Using VASP, I obtained the ionisation energy, electron affinity and minimum direct gap of 8 films with (001) faces that contain oxygen at the LAK level. These calculated values are listed in the table. The crystal structures were relaxed beforehand with PBEsol.

| crystal | crystal structure | film | ionisation energy (eV) | electron affinity (eV) | minimum direct gap (eV) |
|---|---|---|---|---|---|
| TiGe2O6(001) | C2 | 11.6 Å | 8.8 | 4.556 | 4.264 |
| BaO(001) | rock salt | 16.8 Å | 3.3 | 0.897 | 2.499 |
| SrCO3(001) | Pnma | 12.6 Å | 4.8 | 0.395 | 4.428 |
| AlGaCu2O4(001) | Pnnm | 7.3 Å | 4.7 | 3.477 | 1.251 |
| CsSbO2(001) | C2/c | 7.1 Å | 4.5 | 1.688 | 2.881 |
| Ge3Sn3S4O8(001) | – | 8 Å, S at the surface | 6.6 | 5.629 | 1.347 |
| ZrHfO4(001) | P2_1 | 10.5 Å | 4.0 | 1.497 | 2.546 |
| HfO2(001) | rutile | 4.8 Å | 5.1 | 2.285 | 2.841 |

As a rule, though not without exception, a crystal with a higher ionisation energy also has a larger electron affinity here. The trend breaks down for SrCO3(001) relative to CsSbO2(001). Its ionisation energy is higher, at 4.8 eV against 4.5 eV, but its electron affinity is smaller, at 0.395 eV against 1.688 eV.